This table holds calculated maximum zone-centre phonon frequency without LO shift and entropy at 298 K for 14 crystals of space group C2/m. The method is PET-OMAD-S, the program UPET 0.3.1.

```
crystal	max. phonon at Γ, no LO shift (cm⁻¹)	entropy at 298 K (J/(K·mol of atoms))
TaSb2	221.29	37
NbSb2	237.55	35
TaAs2	264.76	31
NbAs2	276.09	30
WAs2	291.20	32
AlNi	387.83	25
NbP2	396.27	22
TaP2	420.14	24
Ga2O3	726.42	18
TiO2	825.27	17
Y2Si2O7	1052.55	17
Lu2Si2O7	1082.18	19
In2Si2O7	1125.52	17
Sc2Si2O7	1128.22	15
```

The highest entropy at 298 K in the table belongs to TaSb2, 37 J/(K·mol of atoms), the lowest to Sc2Si2O7, 15 J/(K·mol of atoms). As a rule, where the maximum zone-centre phonon frequency without LO shift is higher, the entropy at 298 K is lower. Exceptions exist. For Lu2Si2O7, the maximum zone-centre phonon frequency without LO shift is 1082.18 cm⁻¹ and the entropy at 298 K 19 J/(K·mol of atoms), for TiO2 they are 825.27 cm⁻¹ and 17 J/(K·mol of atoms), so the maximum zone-centre phonon frequency without LO shift of Lu2Si2O7 is higher while its entropy at 298 K is higher.